For 10 films that contain zirconium, the ionisation energy and band gap were computed with PBEsol, using Quantum ESPRESSO. The results are given in the table. Structural relaxation was done beforehand with PBE.

```
crystal          crystal structure                    film  ionisation energy (eV)  band gap (eV)
ZrHfO4(010)                 P2_1/c                   9.8 Å                     7.7           3.99
ZrGeO4(001)                      –  11 Å, O at the surface                     7.5           3.60
ZrO2(100)                 P4_2/mnm                  12.3 Å                     7.5           3.62
Zr2Ti2SO7(100)                   –   8 Å, S at the surface                     7.3           2.72
ZrTiO4(100)                  I-4m2                   3.9 Å                     7.2           3.54
ZrHfTi2O8(100)               I-4m2                   6.8 Å                     7.2           3.14
Zr2Ti2SeO7(100)                  –  8 Å, Se at the surface                     7.0           2.47
Zr2SnO6(010)                     –  8 Å, Sn at the surface                     5.9           1.66
Zr2WO6(010)                      –   8 Å, W at the surface                     5.6           1.43
ZrSiC2(11-20)                  R3m                   9.9 Å                     3.7           0.75
```

The band gap and the ionisation energy tend to go together in this table: a larger band gap usually comes with a higher ionisation energy. Compare ZrTiO4(100) with Zr2Ti2SO7(100). Although ZrTiO4(100) has the larger band gap (3.54 eV versus 2.72 eV), its ionisation energy of 7.2 eV is lower than the 7.3 eV of Zr2Ti2SO7(100). The ionisation energy ranges from 3.7 eV for ZrSiC2(11-20) to 7.7 eV for ZrHfO4(010).